In the table, 8 crystals of space group P2_1/m appear with their density, band gap and lattice parameter b. Each value was calculated with PBE+D3(BJ) in GPAW.

```
crystal    density (g/cm³)  band gap (eV)   b (Å)
InSbTe2Se             6.54          0.000  4.1621
ZrS3                  3.86          1.021  3.6044
HfS3                  5.74          1.027  3.5799
MoSnSe4               6.53          0.000  3.5772
TiMoTe4               7.27          0.000  3.5311
WMoTe4                9.01          0.000  3.4720
HfTiBr2N2             5.83          1.133  3.4666
TiS3                  3.37          0.234  3.3760
```

The table showed a tendency for the density to be lower in crystals whose band gap was larger. For HfTiBr2N2 compared with TiS3, the tendency was reversed. The band gap was 1.133 eV against 0.234 eV, while the density was 5.83 g/cm³ against 3.37 g/cm³, so HfTiBr2N2 had the larger band gap and still the higher density.